**Computed band gap and formation energy of crystals of 5 elements**

Here are the calculated band gap and formation energy for 15 crystals of 5 elements, obtained with PBE in ABINIT. Unlike the other columns, the mean atomic mass follows directly from the formula.

| crystal | structure | band gap (eV) | formation energy (eV/atom) | mean atomic mass (u) |
|---|---|---|---|---|
| NaLiMg2Pd2H6 | P-3m1 | 0.0 | -0.1660 | 25 |
| Li2Al2SiGe3O12 | P1 | 3.6 | -2.2157 | 25 |
| Li2In2SiGe3O12 | P1 | 2.7 | -1.8584 | 34 |
| Y2Sc2AlInN6 | C2 | 1.1 | -1.2358 | 41 |
| Y4Sc2InBN8 | Pm | 0.8 | -1.2807 | 43 |
| HfSiGe3SnN8 | Pm | 1.5 | -0.3013 | 47 |
| TiTaVMoSi8 | Pmm2 | 0.0 | -0.2994 | 50 |
| Zr4HfTi2NbSi8 | Pm | 0.0 | -0.8249 | 60 |
| Co2Ni4PtIrSi8 | Pm | 0.0 | -0.5607 | 60 |
| BaTiSnPbO6 | P4_2/mmc | 2.7 | -2.1903 | 61 |
| AlGaIn2AsP3 | Pm | 0.3 | -0.3296 | 62 |
| Al3Ga3Sb3As2P | P31c | 0.2 | -0.2715 | 70 |
| Al4In2Sb4AsP | P3m1 | 0.0 | -0.1798 | 78 |
| ZnCd3Sn2Se5S | P3m1 | 0.5 | -0.4856 | 89 |
| Ga2Tl2SbAsP2 | Pmm2 | 0.0 | -0.0217 | 101 |

For the 3 crystals that contain oxygen, the band gap averages 3.0 eV. The remaining crystals average 0.4 eV. Crystals with a larger band gap mostly have a lower formation energy, though not without exceptions. Compare HfSiGe3SnN8 with Zr4HfTi2NbSi8: band gap 1.5 eV against 0.0 eV, formation energy -0.3013 eV/atom against -0.8249 eV/atom. The band gap of HfSiGe3SnN8 is larger, and still its formation energy is higher.